## Ionisation energy, electron affinity and band gap of films with (110) faces

For 9 films with (110) faces, we collect here the ionisation energy, electron affinity and band gap as obtained from MS2 calculations carried out in VASP. The structures used here had previously been relaxed with PBEsol.

<table>
<tr><th>crystal</th><th>crystal structure</th><th>film</th><th>ionisation energy (eV)</th><th>electron affinity (eV)</th><th>band gap (eV)</th></tr>
<tr><td>NaHO(110)</td><td>P2_1/m</td><td>9.4 Å</td><td>4.44</td><td>1.223</td><td>3.2</td></tr>
<tr><td>InCuSe2(110)</td><td>I-42d</td><td>8.2 Å</td><td>5.09</td><td>4.264</td><td>0.8</td></tr>
<tr><td>RuS2(110)</td><td>Pa-3</td><td>7.9 Å</td><td>4.87</td><td>4.506</td><td>0.4</td></tr>
<tr><td>BC2N(110)</td><td>P222_1</td><td>12.8 Å</td><td>5.60</td><td>4.967</td><td>0.6</td></tr>
<tr><td>BN(110)</td><td>zinc blende</td><td>6.4 Å</td><td>6.67</td><td>4.027</td><td>2.6</td></tr>
<tr><td>Sc3AlInN5(110)</td><td>I4mm</td><td>6.7 Å</td><td>3.90</td><td>2.752</td><td>1.1</td></tr>
<tr><td>CdSe(110)</td><td>zinc blende</td><td>12.9 Å</td><td>5.84</td><td>4.360</td><td>1.5</td></tr>
<tr><td>SiS2(110)</td><td>I-42d</td><td>9.5 Å</td><td>6.94</td><td>4.150</td><td>2.8</td></tr>
<tr><td>CdGeAs2(110)</td><td>I-42d</td><td>4.2 Å</td><td>5.46</td><td>4.347</td><td>1.1</td></tr>
</table>

Crystals with a larger band gap tend to have a smaller electron affinity. Not every pair follows this pattern. Although CdSe(110) has a larger band gap than InCuSe2(110), 1.5 eV versus 0.8 eV, its electron affinity of 4.360 eV is larger than that of InCuSe2(110), which is 4.264 eV. The band gap ranges from 0.4 eV for RuS2(110) to 3.2 eV for NaHO(110).